**Ionisation energy, surface energy and minimum direct gap across films with (11-20) faces**

In this section we look at 11 films with (11-20) faces, whose ionisation energy, surface energy and minimum direct gap were calculated with PBE in SIESTA 5.4.2 and are given in the table below.

\begin{tabular}{lrrrrr}
\hline
crystal & crystal structure & film & ionisation energy (eV) & surface energy (J/m²) & minimum direct gap (eV) \\
\hline
LiTaO3(11-20) & R3c & 10.3 Å & 6.75 & 1.2 & 3.38 \\
MgZnSe2(11-20) & P3m1 & 6.2 Å & 5.89 & 0.4 & 2.74 \\
TiZnO3(11-20) & R3c & 7.7 Å & 6.95 & 1.1 & 2.74 \\
LaCuO2(11-20) & R-3m & 3.8 Å & 4.08 & 0.7 & 2.66 \\
Cd5Se2S3(11-20) & R3m & 4.3 Å & 5.82 & 0.3 & 2.27 \\
ZnCdSeS(11-20) & P3m1 & 6.1 Å & 5.96 & 0.3 & 2.23 \\
AlGaInP3(11-20) & P3m1 & 4.0 Å & 5.63 & 0.6 & 2.10 \\
MgSiN2(11-20) & P3m1 & 7.8 Å & 4.62 & 1.0 & 1.66 \\
CaCuP(11-20) & P6\_3/mmc & 4.0 Å & 3.51 & 1.2 & 1.26 \\
Ge4SnTe4S(11-20) & R3m & 8.4 Å & 4.68 & 0.3 & 0.97 \\
Ga4InSb5(11-20) & R3m & 6.7 Å & 4.49 & 0.5 & 0.57 \\
\hline
\end{tabular}

The table suggests that the ionisation energy generally follows the minimum direct gap: crystals whose minimum direct gap is larger mostly have an ionisation energy that is higher too. LaCuO2(11-20) is one case that doesn't fit. Its minimum direct gap of 2.66 eV is larger than the 2.10 eV of AlGaInP3(11-20). Its ionisation energy of 4.08 eV is lower than the 5.63 eV of AlGaInP3(11-20).